# Films with (11-20) faces: ionisation energy and band gap from calculation

The values in the table are the ionisation energy and band gap of 8 films with (11-20) faces, each calculated with TPSS in VASP. The structures used here had first been relaxed with r2SCAN.

```
crystal	crystal structure	film	ionisation energy (eV)	band gap (eV)
Cs2O(11-20)	R-3m	18.6 Å	2.1	1.004
Zn3SeS2(11-20)	P3m1	3.9 Å	6.0	2.967
K2PtC2(11-20)	P-3m1	5.1 Å	1.1	0.568
LaSeF(11-20)	P6_3/mmc	8.4 Å	5.0	2.155
Ga2AsP(11-20)	R3m	11.8 Å	5.1	1.049
TiSi3C4(11-20)	P3m1	7.8 Å	4.6	0.837
NaSnP(11-20)	P6_3mc	5.9 Å	4.2	1.073
AlGa2SbAs2(11-20)	P3m1	10.3 Å	4.9	0.670
```

The largest band gap belonged to Zn3SeS2(11-20) (2.967 eV), the smallest to K2PtC2(11-20) (0.568 eV). Where the ionisation energy was higher, the band gap was usually larger too.

A counterexample came from AlGa2SbAs2(11-20) and Cs2O(11-20): with 4.9 eV the ionisation energy of AlGa2SbAs2(11-20) was higher than the 2.1 eV of Cs2O(11-20), but its band gap of 0.670 eV was smaller than 1.004 eV. Although the ionisation energy of LaSeF(11-20) (5.0 eV) was close to that of Ga2AsP(11-20) (5.1 eV), their band gaps differed markedly, at 2.155 eV and 1.049 eV.